For 14 crystals that contain hydrogen, band gap, volume per atom and density were calculated with SIESTA at the vdW-DF-C09 level, and the results are collected below.

<table>
<tr><th>crystal</th><th>band gap (eV)</th><th>volume per atom (Å³)</th><th>density (g/cm³)</th></tr>
<tr><td>Cu2PdH2 (I4/mmm)</td><td>0.0</td><td>8.636</td><td>9.06</td></tr>
<tr><td>PbH2 (Pnma)</td><td>0.6</td><td>15.780</td><td>7.34</td></tr>
<tr><td>SrGaGeH (P3m1)</td><td>0.3</td><td>18.913</td><td>5.07</td></tr>
<tr><td>V2CuHO6 (R3)</td><td>0.5</td><td>9.133</td><td>4.77</td></tr>
<tr><td>BaH2 (Pnma)</td><td>2.7</td><td>17.858</td><td>4.32</td></tr>
<tr><td>NaV2HO6 (R3)</td><td>2.2</td><td>10.650</td><td>3.46</td></tr>
<tr><td>Ca2HN (P-3m1)</td><td>1.7</td><td>15.812</td><td>2.50</td></tr>
<tr><td>CaH2 (Pnma)</td><td>3.0</td><td>11.490</td><td>2.03</td></tr>
<tr><td>KH (rock salt)</td><td>3.4</td><td>22.024</td><td>1.51</td></tr>
<tr><td>AlH3 (R-3c)</td><td>2.3</td><td>8.246</td><td>1.51</td></tr>
<tr><td>MgH2 (rutile)</td><td>3.6</td><td>10.210</td><td>1.43</td></tr>
<tr><td>LiH2N (P4_2/ncm)</td><td>3.4</td><td>7.057</td><td>1.35</td></tr>
<tr><td>LiH2N (P-42_1m)</td><td>3.8</td><td>7.082</td><td>1.35</td></tr>
<tr><td>LiH2N (Fddd)</td><td>3.3</td><td>7.709</td><td>1.24</td></tr>
</table>

With some exceptions, the crystals whose band gap is larger show a lower density. Against this trend, MgH2 has a larger band gap than LiH2N (Fddd) (3.6 eV and 3.3 eV), but its density of 1.43 g/cm³ is higher than the 1.24 g/cm³ of LiH2N (Fddd).

BaH2 and Ca2HN also go against the tendency. Although the band gap of BaH2 is larger (2.7 eV against 1.7 eV), its density of 4.32 g/cm³ is higher than the 2.50 g/cm³ found for Ca2HN. The 3 crystals that contain lithium have a mean band gap of 3.5 eV, and the others one of 1.8 eV.